**Band gaps for a set of crystals of space group P2**

Below are 9 crystals of space group P2 with their band gaps. The values come from calculations with PBEsol, run in GPAW 26.7.0. Before these calculations, the structures were relaxed with r2SCAN. Note on the mean atomic mass: it is taken from the formula. It was not calculated.

```
crystal      band gap (eV)  mean atomic mass (u)
ZrSiGeO6              4.53                  32.0
TaNbIn2O8             3.17                  52.6
SiGeSnO6              2.92                  35.0
HfSiGeO6              4.45                  41.7
TiSiGeO6              4.09                  27.2
Zr3WSi5Ge3            0.00                  68.0
HfTiNbMoO8            0.00                  45.3
CuAu3Sn2Sb2           0.00                 141.9
AlGa2InP2N2           0.00                  46.4
```

Consider TiSiGeO6 4.09 eV, ZrSiGeO6 4.53 eV, HfSiGeO6 4.45 eV. One element goes down a group from each crystal to the next. The band gap does not change in one direction. The mean atomic mass and the band gap tend to move in opposite directions. A higher mean atomic mass mostly goes with a smaller band gap. Compare TaNbIn2O8 and HfTiNbMoO8. TaNbIn2O8 has a higher mean atomic mass, 52.6 u against 45.3 u. Yet its band gap is larger, 3.17 eV against 0.00 eV. Among the crystals, 6 contain oxygen. On average, their band gap is 3.19 eV. The remaining crystals average 0.00 eV.

Measured band gaps are usually larger than those from PBEsol.